Computed bulk modulus and estimated Vickers hardness of crystals that contain boron

Below are the bulk modulus and estimated Vickers hardness of 9 crystals that contain boron. All values were calculated with PET-OMAD-S using UPET.

```
crystal      structure  bulk modulus (GPa)  estimated Vickers hardness (GPa)
Al3Ga2BSb6        P3m1                  54                              4.36
GaBSbP            P3m1                  87                              8.58
AlBP2            P-4m2                 111                              9.16
Al5BP6              Cm                  89                              7.05
GaB3N4           P-43m                 307                             34.40
InBSbAs            R3m                  67                              5.46
In2B2SbAs2P         C2                  84                              7.09
Al6GaBAs8        P-42m                  72                              6.41
In7BAs8           Pmm2                  57                              3.79
```

Estimated Vickers hardness and bulk modulus tend to rise together here: a higher bulk modulus mostly comes with a higher estimated Vickers hardness. Al5BP6 and GaBSbP go against this tendency. The bulk modulus of Al5BP6 is higher (89 GPa against 87 GPa), but its estimated Vickers hardness is lower (7.05 GPa against 8.58 GPa). Bulk modulus ranges from 54 GPa for Al3Ga2BSb6 to 307 GPa for GaB3N4.